Crystals of space group P6_3/mmc that contain platinum: densities of states near the Fermi level

For 9 crystals of space group P6_3/mmc that contain platinum we have calculated the densities of states near the Fermi level with PBE, using GPAW 26.7.0, and the results are collected in the following table. The crystal structures used here had been relaxed beforehand with PBEsol. We should add that the mean atomic mass does not come from the calculations, since it is fixed by the chemical formula alone.

| crystal | DOS within 0.2 eV of the Fermi level (states/eV per atom) | mean atomic mass (u) |
|---|---|---|
| Pt2Si3 | 0.289 | 94.88 |
| Mg2HgPt | 0.451 | 111.07 |
| Mg2PtPb | 0.198 | 112.72 |
| Zn3Pt2 | 0.341 | 117.26 |
| Pt2Si | 0.408 | 139.41 |
| Pt2Sn3 | 0.330 | 149.26 |
| Pt2Ge | 0.534 | 154.26 |
| Au2Pt | 0.494 | 196.34 |
| Pt2Bi3 | 0.475 | 203.42 |

We can see a general tendency here: where the mean atomic mass is higher, the density of states near the Fermi level is mostly higher as well. Pt2Sn3 is one case that doesn't fit. Its mean atomic mass of 149.26 u is higher than the 111.07 u of Mg2HgPt. Its density of states near the Fermi level of 0.330 states/eV per atom is lower than the 0.451 states/eV per atom of Mg2HgPt. Although the mean atomic mass of Mg2HgPt, 111.07 u, is close to that of Mg2PtPb, 112.72 u, the density of states near the Fermi level of the two is clearly different: 0.451 states/eV per atom against 0.198 states/eV per atom.